## Calculated effective electron mass and lattice parameter a for crystals of space group P3m1 that contain selenium

For 7 crystals of space group P3m1 that contain selenium we calculated the effective electron mass and lattice parameter a with PBE+D3(BJ), using VASP, and the results are collected in the following table.

| crystal | electron mass (mₑ) | a (Å) |
|---|---|---|
| GaIn3TeSe3 | 0.066 | 4.0500 |
| Ga6In2Te3Se5 | 0.073 | 3.9582 |
| Ga3InTe2Se2 | 0.086 | 3.9942 |
| Zn2TeSe | 0.093 | 4.1490 |
| Ga3InSe3S | 0.118 | 3.7869 |
| Ga3InSe2S2 | 0.145 | 3.7472 |
| W3MoSe5S3 | 0.640 | 3.2308 |

The effective electron mass and the lattice parameter a mostly move in opposite directions here. Not every pair fits. Zn2TeSe has an effective electron mass of 0.093 mₑ and Ga6In2Te3Se5 one of 0.073 mₑ, so the effective electron mass of Zn2TeSe is larger, but the lattice parameter a of Zn2TeSe is larger: 4.1490 Å, compared with 3.9582 Å for Ga6In2Te3Se5. The largest lattice parameter a belongs to Zn2TeSe (4.1490 Å). The smallest lattice parameter a belongs to W3MoSe5S3 (3.2308 Å).